The Fermi velocity and minimum optical phonon frequency of crystals with the Heusler structure

The table below lists the Fermi velocity and minimum optical phonon frequency of 8 crystals with the Heusler structure. All values were calculated with PBEsol in VASP 6.6.1.

| crystal | mean Fermi velocity (×10⁵ m/s) | min. optical phonon at Γ (cm⁻¹) |
|---|---|---|
| ScGaPt2 | 7.05 | 62 |
| YPd2Sn | 5.07 | 67 |
| TiZnCu2 | 4.41 | 154 |
| AlOs2Mo | 3.58 | 178 |
| MnRu2Ge | 3.02 | 197 |
| Co2NiGe | 2.23 | 174 |
| Co2NiSn | 2.20 | 162 |
| Co2NiSi | 2.08 | 188 |

The highest Fermi velocity in the table belongs to ScGaPt2 (7.05 ×10⁵ m/s), and the lowest to Co2NiSi (2.08 ×10⁵ m/s). The minimum optical phonon frequency mostly runs against the Fermi velocity, so that a higher Fermi velocity tends to come with a lower minimum optical phonon frequency. Co2NiSn and AlOs2Mo are one counterexample. The Fermi velocity of AlOs2Mo (3.58 ×10⁵ m/s) is higher than that of Co2NiSn (2.20 ×10⁵ m/s), but the minimum optical phonon frequency of AlOs2Mo (178 cm⁻¹) is higher than that of Co2NiSn (162 cm⁻¹). The 3 crystals that contain nickel have a mean Fermi velocity of 2.17 ×10⁵ m/s, against 4.63 ×10⁵ m/s for the rest.